This table collects the calculated electron affinity, band gap and ionisation energy of 17 films that contain aluminium. VASP 6.6.1 serves for all calculations, which use HSE06. All calculations use structures that we first relax with r2SCAN.

| crystal | crystal structure | film | electron affinity (eV) | band gap (eV) | ionisation energy (eV) |
|---|---|---|---|---|---|
| ScAl3N4(11-20) | P3m1 | 4.8 Å | 2.41 | 2.965 | 5.38 |
| AlN(110) | zinc blende | 12.4 Å | 2.50 | 3.993 | 6.49 |
| Sc3AlN4(11-20) | R-3m | 4.6 Å | 2.86 | 0.933 | 3.79 |
| Al4Sb3As(11-20) | R3m | 4.3 Å | 3.49 | 2.259 | 5.75 |
| Al2GaSb3(11-20) | P3m1 | 4.3 Å | 3.50 | 1.986 | 5.49 |
| AlGa4Sb5(100) | Imm2 | 4.3 Å | 3.67 | 1.665 | 5.33 |
| Al2SbAs(11-20) | P3m1 | 10.4 Å | 3.71 | 1.711 | 5.42 |
| AlIn2SbP2(010) | Imm2 | 8.6 Å | 3.76 | 1.249 | 5.01 |
| Al2Ga3Sb4As(100) | Imm2 | 4.3 Å | 3.85 | 1.528 | 5.38 |
| AlSb(110) | zinc blende | 8.7 Å | 3.91 | 1.405 | 5.32 |
| Al3Sb2As(010) | Imm2 | 12.7 Å | 4.00 | 1.339 | 5.34 |
| AlGa2SbAs2(11-20) | P3m1 | 10.3 Å | 4.04 | 1.236 | 5.27 |
| AlInP2(100) | Pmn2_1 | 6.0 Å | 4.08 | 1.883 | 5.96 |
| Al3GaIn2As3P3(010) | Cm | 6.1 Å | 4.48 | 1.191 | 5.67 |
| Al2InSbAs2(100) | Imm2 | 6.3 Å | 4.63 | 0.725 | 5.36 |
| Al4GaSb5(100) | Imm2 | 6.5 Å | 4.68 | 0.615 | 5.29 |
| Al3SbAs2(11-20) | P3m1 | 6.2 Å | 4.78 | 0.796 | 5.58 |

With 4.78 eV, Al3SbAs2(11-20) reaches the largest electron affinity of the set. ScAl3N4(11-20) marks the other end with 2.41 eV. The electron affinity and the band gap run in opposite directions: where the electron affinity is larger, the band gap is usually smaller.

The trend does not hold for AlInP2(100) and Sc3AlN4(11-20). Although the electron affinity of AlInP2(100) is larger (4.08 eV against 2.86 eV), its band gap is larger (1.883 eV against 0.933 eV). Averaged over the 3 crystals that contain nitrogen, the electron affinity is 2.59 eV. The other crystals give a mean of 4.04 eV.